The following entries cover 19 crystals that contain nitrogen. Their density, formation energy and volume per atom are calculated values, obtained with PET-MAD-S 1.6 in UPET. Mean atomic masses are derived from the formulae, not from the calculations.

```json
[
  {"crystal": "KLi3H8N4", "structure": "I-4", "mean atomic mass (u)": 7.8, "density (g/cm³)": 1.2, "formation energy (eV/atom)": -0.505, "volume per atom (Å³)": 10.6},
  {"crystal": "Mg3GaN", "structure": "Pm-3m", "mean atomic mass (u)": 31.3, "density (g/cm³)": 3.4, "formation energy (eV/atom)": -0.486, "volume per atom (Å³)": 15.5},
  {"crystal": "Al5GaN6", "structure": "P3m1", "mean atomic mass (u)": 24.1, "density (g/cm³)": 3.8, "formation energy (eV/atom)": -1.485, "volume per atom (Å³)": 10.6},
  {"crystal": "Sr6CSN2", "structure": "P4/mmm", "mean atomic mass (u)": 59.8, "density (g/cm³)": 4.0, "formation energy (eV/atom)": -0.525, "volume per atom (Å³)": 24.8},
  {"crystal": "AlInB2N4", "structure": "Cm", "mean atomic mass (u)": 27.4, "density (g/cm³)": 4.6, "formation energy (eV/atom)": -0.710, "volume per atom (Å³)": 10.0},
  {"crystal": "Al5GaIn2As5N3", "structure": "Pm", "mean atomic mass (u)": 53.2, "density (g/cm³)": 4.8, "formation energy (eV/atom)": -0.493, "volume per atom (Å³)": 18.4},
  {"crystal": "In4P3N", "structure": "R3m", "mean atomic mass (u)": 70.8, "density (g/cm³)": 5.1, "formation energy (eV/atom)": -0.186, "volume per atom (Å³)": 23.0},
  {"crystal": "Al2GaInN4", "structure": "P3m1", "mean atomic mass (u)": 36.8, "density (g/cm³)": 5.1, "formation energy (eV/atom)": -0.942, "volume per atom (Å³)": 11.9},
  {"crystal": "AlGa2AsN4", "structure": "Pm", "mean atomic mass (u)": 37.2, "density (g/cm³)": 5.2, "formation energy (eV/atom)": -0.432, "volume per atom (Å³)": 11.8},
  {"crystal": "In3P2N", "structure": "P3m1", "mean atomic mass (u)": 70.1, "density (g/cm³)": 5.3, "formation energy (eV/atom)": -0.136, "volume per atom (Å³)": 22.1},
  {"crystal": "Ge2SiN4", "structure": "spinel", "mean atomic mass (u)": 32.8, "density (g/cm³)": 5.8, "formation energy (eV/atom)": -0.368, "volume per atom (Å³)": 9.3},
  {"crystal": "GaInB2N4", "structure": "P4/mmm", "mean atomic mass (u)": 32.8, "density (g/cm³)": 5.9, "formation energy (eV/atom)": 0.807, "volume per atom (Å³)": 9.2},
  {"crystal": "ScInBN3", "structure": "P3m1", "mean atomic mass (u)": 35.4, "density (g/cm³)": 6.0, "formation energy (eV/atom)": -0.100, "volume per atom (Å³)": 9.9},
  {"crystal": "Sc4In3N7", "structure": "R-3m", "mean atomic mass (u)": 44.5, "density (g/cm³)": 6.2, "formation energy (eV/atom)": -1.241, "volume per atom (Å³)": 11.8},
  {"crystal": "Y6GaInN8", "structure": "C2/m", "mean atomic mass (u)": 51.9, "density (g/cm³)": 6.3, "formation energy (eV/atom)": -1.494, "volume per atom (Å³)": 13.7},
  {"crystal": "HfSi2N4", "structure": "I-42d", "mean atomic mass (u)": 41.5, "density (g/cm³)": 6.6, "formation energy (eV/atom)": -1.364, "volume per atom (Å³)": 10.4},
  {"crystal": "ZrTiNbN3", "structure": "P3m1", "mean atomic mass (u)": 45.7, "density (g/cm³)": 7.0, "formation energy (eV/atom)": -1.680, "volume per atom (Å³)": 10.8},
  {"crystal": "YGa2InN4", "structure": "Pmmm", "mean atomic mass (u)": 49.9, "density (g/cm³)": 7.1, "formation energy (eV/atom)": -0.416, "volume per atom (Å³)": 11.7},
  {"crystal": "Zr2Hf2CN2", "structure": "I-4m2", "mean atomic mass (u)": 82.8, "density (g/cm³)": 9.9, "formation energy (eV/atom)": -1.489, "volume per atom (Å³)": 13.9}
]
```

Within this set, knowing the formation energy of a crystal says little about its density.